## Maximum gap near the Fermi level and change in volume per atom for a set of point defects in crystals that contain indium

Listed are 14 point defects in crystals that contain indium together with their maximum gap near the Fermi level and change in volume per atom. The values were calculated in VASP with PBEsol.

<table>
<tr><th>crystal</th><th>crystal structure</th><th>defect</th><th>max. gap near the Fermi level (eV)</th><th>change in volume (%)</th></tr>
<tr><td>Al5InSb6</td><td>Pm</td><td>8.33% Sn</td><td>0.79</td><td>0.037</td></tr>
<tr><td>GaInO3</td><td>P6_3/mmc</td><td>5.56% F</td><td>1.27</td><td>2.084</td></tr>
<tr><td>AlInCu2O4</td><td>C2/m</td><td>6.25% Cl</td><td>0.45</td><td>3.075</td></tr>
<tr><td>MgAlInO4</td><td>R3m</td><td>Zn-doped, cell of 28 atoms</td><td>2.21</td><td>1.412</td></tr>
<tr><td>InS</td><td>Pnnm</td><td>6.25% Cd</td><td>0.46</td><td>-2.809</td></tr>
<tr><td>Ga2InAs2P</td><td>Imm2</td><td>25% S</td><td>0.22</td><td>0.864</td></tr>
<tr><td>In2O3</td><td>R-3c</td><td>25% Si</td><td>0.79</td><td>-7.058</td></tr>
<tr><td>AlGaInAs3</td><td>P3m1</td><td>Se-doped, cell of 24 atoms</td><td>0.21</td><td>1.265</td></tr>
<tr><td>AlInAsP</td><td>Pmm2</td><td>Pb-doped, cell of 32 atoms</td><td>0.51</td><td>2.745</td></tr>
<tr><td>Y2ScIn3N6</td><td>C2</td><td>5.56% C</td><td>1.09</td><td>0.548</td></tr>
<tr><td>SrInAs</td><td>P3m1</td><td>11.1% Na</td><td>0.34</td><td>-1.145</td></tr>
<tr><td>Ba2LiInO4</td><td>P4/mmm</td><td>25% La</td><td>1.51</td><td>0.063</td></tr>
<tr><td>AlGaIn3P5</td><td>R3m</td><td>11.1% Pb</td><td>0.59</td><td>1.573</td></tr>
<tr><td>InBiO3</td><td>R32</td><td>25% Zn</td><td>1.87</td><td>-2.846</td></tr>
</table>

Of all entries, the maximum gap near the Fermi level is largest for Zn-doped MgAlInO4 and smallest for Se-doped AlGaInAs3, the values being 2.21 eV and 0.21 eV respectively. For this set of crystals, knowing the maximum gap near the Fermi level gives little indication of the change in volume per atom. Averaged over the 6 crystals that contain oxygen, the maximum gap near the Fermi level is 1.35 eV. For the others it is 0.53 eV.